### Films that contain oxygen and their computed electron affinity, band gap and ionisation energy

The table below covers 13 films that contain oxygen. For each one it gives the electron affinity, band gap and ionisation energy as I computed them with revPBE in SIESTA. All geometries had been relaxed with PBE before I ran these calculations.

```
crystal,crystal structure,film,electron affinity (eV),band gap (eV),ionisation energy (eV)
La2O3(0001),P-3m1,6.2 Å,1.218,4.1,5.31
ScAlMgO4(11-20),R3m,6.5 Å,1.696,3.9,5.57
ZrO2(100),Pca2_1,5.3 Å,3.124,3.8,6.89
LaLuO3(11-20),P3m1,5.6 Å,0.561,3.1,3.65
TaBiO4(110),I4_1/amd,5.3 Å,4.190,3.0,7.23
Ga2O3(0001),R-3c,6.8 Å,3.972,3.0,6.93
NaBiO2(001),C2/c,4.8 Å,2.082,2.4,4.45
HfO2(010),P2_1/c,5.2 Å,1.263,2.3,3.56
TiSiO4(110),I4_1md,8.8 Å,5.197,2.3,7.46
Li2WGeO6(11-20),R-3,7.6 Å,5.161,1.9,7.08
Ta2O5(010),Cmmm,13.1 Å,4.351,0.9,5.21
NiWO4(001),P2/c,9.9 Å,6.248,0.6,6.90
BaAu2PbO4(010),C2/m,7.6 Å,4.164,0.2,4.39
```

I see a tendency for a larger band gap to come with a smaller electron affinity, with a few entries that don't follow it. I'd point to TiSiO4(110) and BaAu2PbO4(010) as one exception. The band gap is 2.3 eV for TiSiO4(110) and 0.2 eV for BaAu2PbO4(010), while the electron affinity is 5.197 eV for TiSiO4(110) and 4.164 eV for BaAu2PbO4(010), so the electron affinity of TiSiO4(110) is larger despite its larger band gap. The band gap ranges from 0.2 eV for BaAu2PbO4(010) up to 4.1 eV for La2O3(0001).